For 9 crystals that contain tin, I give the maximum zone-centre phonon frequency without LO shift, volume per atom and density below. These are calculated values, obtained with PBEsol as implemented in SIESTA 5.4.2. The column for mean atomic mass is derived from each formula, not computed.

| crystal | structure | max. phonon at Γ, no LO shift (cm⁻¹) | volume per atom (Å³) | density (g/cm³) | mean atomic mass (u) |
|---|---|---|---|---|---|
| Si3Sn | P3m1 | 464.65 | 23.7 | 3.56 | 51 |
| YZnSn | Imma | 249.84 | 21.5 | 7.04 | 91 |
| Au3Pd4Sn2 | P-3m1 | 189.61 | 19.8 | 11.71 | 139 |
| RhSn | NiAs type | 205.58 | 19.1 | 9.62 | 111 |
| CuAgAu2Sn2 | Cmcm | 203.61 | 18.8 | 11.82 | 134 |
| SnO2 | P3_121 | 697.53 | 15.6 | 5.35 | 50 |
| SnN | rock salt | 111.50 | 14.5 | 7.62 | 66 |
| ZnSnN2 | R3m | 615.83 | 13.7 | 6.42 | 53 |
| Li2SnF6 | P-31m | 535.85 | 11.0 | 4.13 | 27 |

The maximum zone-centre phonon frequency without LO shift is highest for SnO2 and lowest for SnN, at 697.53 cm⁻¹ and 111.50 cm⁻¹ respectively. Where the maximum zone-centre phonon frequency without LO shift is higher, the mean atomic mass is usually lower. I note an exception in RhSn and SnN. The maximum zone-centre phonon frequency without LO shift is 205.58 cm⁻¹ for RhSn and 111.50 cm⁻¹ for SnN, and the mean atomic mass is 111 u and 66 u, so the mean atomic mass of RhSn is higher.